**Computed gap between filled and empty levels and maximum atomic spin moment of point defects in crystals that contain nitrogen**

For each of 8 point defects in crystals that contain nitrogen, the table gives the gap between filled and empty levels and maximum atomic spin moment as calculated with PBE in SIESTA 5.4.2. For the structures, I used the result of a relaxation with PBEsol done before these runs.

```
crystal     crystal structure                                      defect  gap between filled and empty levels (eV)  max. spin moment of an atom (μB)
Ge2SiN4                 I-42d                                    12.5% In                                      0.00                             0.131
GaN                  wurtzite                  Pb-doped, cell of 36 atoms                                      0.00                             0.176
AlB5N6                     R3   B vacancy (site 1 of 3), cell of 47 atoms                                      0.00                             0.332
SiGe5N8                    Pm   N vacancy (site 2 of 8), cell of 27 atoms                                      0.14                             0.243
AlN                  wurtzite                 N vacancy, cell of 47 atoms                                      0.24                             0.294
SiGe3Sn2N8                 Pm  Ge vacancy (site 3 of 3), cell of 27 atoms                                      0.25                             0.847
AlGaIn2N4                P2_1                  Fe-doped, cell of 32 atoms                                      0.57                             3.773
NaNO2                    Imm2                   S-doped, cell of 32 atoms                                      0.71                             0.508
```

The maximum atomic spin moment and the gap between filled and empty levels tend to move together in this set: crystals with a larger maximum atomic spin moment usually have a larger gap between filled and empty levels. Against this trend, the B vacancy in AlB5N6 has a gap between filled and empty levels of 0.00 eV, which is smaller than the 0.14 eV of the N vacancy in SiGe5N8, although its maximum atomic spin moment of 0.332 μB is larger than the 0.243 μB of the N vacancy in SiGe5N8.